### Results for crystals that contain niobium: shear modulus and elastic constant C44

The table below lists the shear modulus and elastic constant C44 of 15 crystals that contain niobium, all calculated with MACE-MPA-0 in MACE 0.3.16.

```
crystal    structure  shear modulus (GPa)  C44 (GPa)
SrCaNb2O6     P4/mmm                 68.2       41.5
Nb3CrMoN5       P3m1                137.2       83.0
ZrTaNb4N6       P3m1                162.4      116.4
Nb2FeRu       P4/mmm                 42.5       53.6
Ta2NbN3        P-6m2                171.4      120.3
Zr2HfNbN4        R3m                115.8      148.4
NbRh          P4/mmm                 74.0       79.5
Zr4NbN5         R-3m                114.6      145.2
Zr2NbSiC4       P3m1                 33.3       26.1
ScTi6Nb        P-6m2                 23.6       31.5
NbAl5Ir2      I4/mmm                 91.8       91.0
TaNbC2        P4/mmm                199.1      165.3
NbSe       NiAs type                 85.0      128.0
Zr3NbC2N2       R-3m                156.9      182.2
Hf2Nb3C5        R-3m                186.9      206.3
```

The shear modulus ranges from 23.6 GPa for ScTi6Nb to 199.1 GPa for TaNbC2. Crystals with a higher elastic constant C44 tend to have a higher shear modulus as well, though not necessarily without exceptions. One exception is given by NbSe and Nb3CrMoN5: the elastic constant C44 is higher for NbSe (128.0 GPa) than for Nb3CrMoN5 (83.0 GPa), while the shear modulus is lower for NbSe (85.0 GPa) than for Nb3CrMoN5 (137.2 GPa). The 3 crystals that contain tantalum have a mean shear modulus of 177.6 GPa, compared with 94.2 GPa for the rest.